## Young's modulus, Debye temperature and mean nearest-neighbour distance for a set of crystals that contain silicon

The values of Young's modulus, Debye temperature and mean nearest-neighbour distance below were calculated, not measured. They cover 13 crystals that contain silicon and were obtained with PET-OMAD-S+D3(BJ) in UPET.

| crystal | Young's modulus (GPa) | elastic Debye temperature (K) | mean nearest-neighbour distance (Å) |
|---|---|---|---|
| SiGe3Se4S4 (P1) | 43.50 | 239 | 2.2334 |
| SiGeSe2S2 (P1) | 43.60 | 247 | 2.1977 |
| Si3GeSe4S4 (P1) | 44.47 | 258 | 2.1907 |
| Mg2SiSe4 (spinel) | 90.56 | 341 | 2.3945 |
| Ti2Pt2SiGe (P-4m2) | 179.84 | 343 | 2.5127 |
| Mg4SiSn3N8 (P3m1) | 139.19 | 471 | 1.9318 |
| WMo2Si6 (C222) | 364.52 | 613 | 2.5264 |
| Si5PbC6 (P31m) | 362.74 | 793 | 1.9011 |
| ZrSi5C6 (P31m) | 303.65 | 837 | 1.8865 |
| TiSi3C4 (P3m1) | 279.67 | 845 | 1.8881 |
| Si4SnC5 (R3m) | 349.84 | 850 | 1.8943 |
| Si5SnC6 (P31m) | 378.51 | 911 | 1.8940 |
| Si4GeC5 (R3m) | 402.17 | 991 | 1.8846 |

Crystals with a larger mean nearest-neighbour distance mostly have a lower Debye temperature. WMo2Si6 and SiGeSe2S2 go against the tendency. The mean nearest-neighbour distance is larger for WMo2Si6, at 2.5264 Å against 2.1977 Å. Its Debye temperature is still higher, at 613 K against 247 K. The largest mean nearest-neighbour distance belongs to WMo2Si6. The smallest belongs to Si4GeC5.